Results for crystals of space group Amm2: formation energy and mean nearest-neighbour distance

We calculated the formation energy and mean nearest-neighbour distance of 7 crystals of space group Amm2 with LDA, using SIESTA 5.4.2, and collected the results in this table.

```
crystal        formation energy (eV/atom)  mean nearest-neighbour distance (Å)
SnPbSbCl                            -0.36                                2.984
Zr2HfTi3Al2Ni                       -0.28                                2.639
CuPt                                 0.13                                2.524
Ge2SeS                              -0.31                                2.473
Ti3VSi8                             -0.61                                2.457
TaNbO5                              -3.21                                1.918
VWO5                                -2.66                                1.850
```

The highest formation energy in the table belongs to CuPt, at 0.13 eV/atom, and the lowest formation energy belongs to TaNbO5, at -3.21 eV/atom. On the whole, a higher formation energy goes along with a larger mean nearest-neighbour distance in this table. Not every pair fits. The formation energy of CuPt is higher than that of SnPbSbCl (0.13 eV/atom against -0.36 eV/atom), and still the mean nearest-neighbour distance of CuPt is smaller (2.524 Å against 2.984 Å).